All entries in the table below, the net spin moment per atom and density of states near the Fermi level of 10 crystals that contain cobalt, are results of calculations with PBE+D2 performed in Quantum ESPRESSO 7.5. Before these calculations, all structures were relaxed with PBE.

| crystal | net moment per atom (μB) | DOS within 0.2 eV of the Fermi level (states/eV per atom) |
|---|---|---|
| MnCo7 (Cmm2) | 1.8 | 1.106 |
| MnCoNiPd (Pmmm) | 1.5 | 1.043 |
| CoNiPdRu (Pmmm) | 1.1 | 1.248 |
| Co3Ni3Pd2 (Pm) | 1.0 | 1.254 |
| ScCo4Si (P-6m2) | 0.7 | 1.163 |
| YCo4Si (P-6m2) | 0.7 | 1.155 |
| AlCoNi (P3m1) | 0.5 | 0.954 |
| AlCoCu (P3m1) | 0.4 | 0.878 |
| AlCoAg (P3m1) | 0.4 | 0.775 |
| TiAlCo2 (P4/mmm) | 0.2 | 0.547 |

The net spin moment per atom spans a range from 0.2 μB for TiAlCo2 to 1.8 μB for MnCo7. As a rule, crystals with a higher density of states near the Fermi level also tend to have a larger net spin moment per atom, though the tendency is not strict.

One exception is Co3Ni3Pd2: its density of states near the Fermi level of 1.254 states/eV per atom is higher than that of MnCo7 (1.106 states/eV per atom), but its net spin moment per atom, 1.0 μB, is smaller than the 1.8 μB of MnCo7. The 4 crystals that contain aluminium have a mean net spin moment per atom of 0.4 μB, the others one of 1.1 μB.